### Mean nearest-neighbour distance and surface energy of films with (111) faces

The 12 films with (111) faces in the table come with their mean nearest-neighbour distance and surface energy. These are MACE-MPA-0 results from MACE.

```json
[
  {"crystal": "W(111)", "crystal structure": "bcc", "film": "6.4 Å", "mean nearest-neighbour distance (Å)": 2.65, "surface energy (J/m²)": 4.0},
  {"crystal": "Rh(111)", "crystal structure": "fcc", "film": "8.7 Å", "mean nearest-neighbour distance (Å)": 2.71, "surface energy (J/m²)": 2.0},
  {"crystal": "PdRu3(111)", "crystal structure": "Cu3Au type", "film": "8.7 Å", "mean nearest-neighbour distance (Å)": 2.62, "surface energy (J/m²)": 1.9},
  {"crystal": "Fe3Pt(111)", "crystal structure": "Cu3Au type", "film": "4.3 Å", "mean nearest-neighbour distance (Å)": 2.54, "surface energy (J/m²)": 1.8},
  {"crystal": "Fe3Pd(111)", "crystal structure": "Cu3Au type", "film": "6.5 Å", "mean nearest-neighbour distance (Å)": 2.57, "surface energy (J/m²)": 1.7},
  {"crystal": "Pt(111)", "crystal structure": "fcc", "film": "16.0 Å", "mean nearest-neighbour distance (Å)": 2.81, "surface energy (J/m²)": 1.7},
  {"crystal": "Zr3Al(111)", "crystal structure": "Cu3Au type", "film": "10.1 Å", "mean nearest-neighbour distance (Å)": 2.98, "surface energy (J/m²)": 1.6},
  {"crystal": "Pd(111)", "crystal structure": "fcc", "film": "13.4 Å", "mean nearest-neighbour distance (Å)": 2.80, "surface energy (J/m²)": 1.3},
  {"crystal": "Al(111)", "crystal structure": "fcc", "film": "11.7 Å", "mean nearest-neighbour distance (Å)": 2.85, "surface energy (J/m²)": 0.8},
  {"crystal": "TmMg3(111)", "crystal structure": "Cu3Au type", "film": "5.4 Å", "mean nearest-neighbour distance (Å)": 3.15, "surface energy (J/m²)": 0.7},
  {"crystal": "Au(111)", "crystal structure": "fcc", "film": "12.0 Å", "mean nearest-neighbour distance (Å)": 2.94, "surface energy (J/m²)": 0.7},
  {"crystal": "PtSn2(111)", "crystal structure": "fluorite", "film": "14.9 Å", "mean nearest-neighbour distance (Å)": 2.81, "surface energy (J/m²)": 0.5}
]
```

W(111) has the highest surface energy here (4.0 J/m²). PtSn2(111) has the lowest (0.5 J/m²). A larger mean nearest-neighbour distance mostly goes with a lower surface energy here.

Zr3Al(111) and PtSn2(111) go against this tendency. Zr3Al(111) has the larger mean nearest-neighbour distance (2.98 Å against 2.81 Å), but its surface energy is higher (1.6 J/m² against 0.5 J/m²). The tendency also fails for W(111) and Fe3Pt(111). W(111) has a larger mean nearest-neighbour distance than Fe3Pt(111) (2.65 Å vs. 2.54 Å). Its surface energy, however, is higher than that of Fe3Pt(111) (4.0 J/m² vs. 1.8 J/m²).